**Data brief: density and lattice parameter a of crystals with the fcc structure**

Below are 10 crystals with the fcc structure with their density and lattice parameter a. All values were calculated with MACE-MPA-0 using MACE.

```
crystal  density (g/cm³)  a (Å)
W                  18.12  4.069
Hg                 11.12  4.930
Nb                  8.22  4.218
Mn                  8.09  3.560
Er                  9.05  4.970
Mo                  9.76  4.026
In                  7.01  4.774
Na                  1.04  5.268
Zn                  7.22  3.918
Ta                 16.14  4.207
```

In this table the density and the lattice parameter a show no clear relation. Values of lattice parameter a range from 3.560 Å for Mn to 5.268 Å for Na.